Band gap and ionisation energy calculated for films that contain bromine

The following table summarizes the band gap and ionisation energy of 6 films that contain bromine, as calculated with VASP at the revTPSS level. All calculations were performed on geometries previously relaxed with PBEsol.

| crystal | crystal structure | film | band gap (eV) | ionisation energy (eV) |
|---|---|---|---|---|
| Mg2BrCl3(11-20) | P-6m2 | 10.8 Å | 3.4 | 6.7 |
| CaBr2(001) | Pnnm | 10.8 Å | 4.8 | 6.5 |
| CsPbBr3(010) | Pnma | 4.5 Å | 4.1 | 6.4 |
| Cs2TiBr2Cl4(110) | Imm2 | 18.0 Å | 1.9 | 6.2 |
| AgBr(110) | – | 14 Å, Ag at the surface | 0.8 | 5.3 |
| Rb2Ag5Br7(110) | – | 14 Å, Rb at the surface | 1.0 | 1.9 |

The lowest ionisation energy is obtained for Rb2Ag5Br7(110), with 1.9 eV, and the highest for Mg2BrCl3(11-20), with 6.7 eV. A larger band gap is generally accompanied by a higher ionisation energy, although the trend is not strict. Contrary to this tendency, CaBr2(001) has a larger band gap than Mg2BrCl3(11-20) (4.8 eV against 3.4 eV), while its ionisation energy is lower (6.5 eV against 6.7 eV).